The surface energy and mean nearest-neighbour distance of films that contain iridium

The 13 films that contain iridium in the table below are compared by their surface energy and mean nearest-neighbour distance. Every entry is a calculated value, obtained with SevenNet-l3i5 as implemented in SevenNet.

```
crystal	crystal structure	film	surface energy (J/m²)	mean nearest-neighbour distance (Å)
Co2AgIr(110)	Pmmm	6.4 Å	1.914	2.528
IrRu(11-20)	R-3m	6.7 Å	2.910	2.617
Ir2SiGe(100)	P2_1	9.7 Å	1.000	2.402
PtIrSi2(010)	P2_1/m	7.2 Å	1.410	2.348
IrSi(001)	Pnma	12.5 Å	1.426	2.397
Al4CoIr2(0001)	R-3m	6.6 Å	1.246	2.476
Al3Ir(010)	C2/m	7.3 Å	1.453	2.567
IrSnO4(100)	Cmmm	6.6 Å	1.220	1.978
NiIrGe2(100)	Pmn2_1	3.6 Å	0.845	2.434
IrO2(100)	rutile	6.8 Å	1.756	1.957
Lu4Zn2CuIr(10-10)	R-3m	5.5 Å	0.900	2.742
Mn3Ir(10-10)	P6_3/mmc	13.4 Å	2.437	2.435
LiIr(11-20)	WC type	7.9 Å	1.950	2.568
```

In this table, the mean nearest-neighbour distance and the surface energy show no clear relation to each other. Similar mean nearest-neighbour distances of 2.434 Å and 2.435 Å conceal a clear difference in surface energy between NiIrGe2(100) and Mn3Ir(10-10): 0.845 J/m² compared with 2.437 J/m².